Table of Fermi velocity and formation energy for crystals of space group Pmm2

The table covers 12 crystals of space group Pmm2. For each one it lists the Fermi velocity and formation energy, as calculated in Quantum ESPRESSO 7.5 with PBEsol.

```
crystal   mean Fermi velocity (×10⁵ m/s)  formation energy (eV/atom)
Cu2AgRh                             3.73                       0.182
LiBTeSe                             3.75                      −0.213
ZnCd2Pd                             9.56                      −0.225
NiCu2Pt                             2.74                      −0.047
AgAu3                              11.06                      −0.030
NiCu2Ag                             4.69                       0.151
VWN2                                4.05                      −0.915
MgCuPI                              3.30                      −0.284
Nb3Zn                               3.06                       0.134
InAgAu2                            11.24                      −0.134
TaAlCoCu                            3.38                      −0.046
RbGaSeO                             4.02                      −1.114
```

If we sort the table by formation energy, Cu2AgRh comes out on top with 0.182 eV/atom and RbGaSeO at the bottom with −1.114 eV/atom. In this table there is no clear relation between formation energy and Fermi velocity.